Calculated values only: net spin moment per atom and volume per atom of 7 crystals that contain gadolinium, obtained with VASP at the PBE+U level.

| crystal | net moment per atom (μB) | volume per atom (Å³) |
|---|---|---|
| Gd2Au2Ir15 (R-3m) | 0.73 | 16.8 |
| Gd3Zn2Si3 (Cmcm) | 2.83 | 20.3 |
| Gd2Pd7P4 (Pmn2_1) | 1.10 | 16.9 |
| Gd2In8Pt (P4/mmm) | 1.32 | 24.7 |
| Gd3Ni3Sb4 (Fdd2) | 0.00 | 21.8 |
| Gd3WBO9 (P6_3) | 1.50 | 12.8 |
| Ba2GdMoO6 (P-1) | 0.00 | 15.5 |

Here the net spin moment per atom gives no useful hint about the volume per atom. At 24.7 Å³, the volume per atom of Gd2In8Pt is the largest in the set, while Gd3WBO9 sits at the bottom with 12.8 Å³.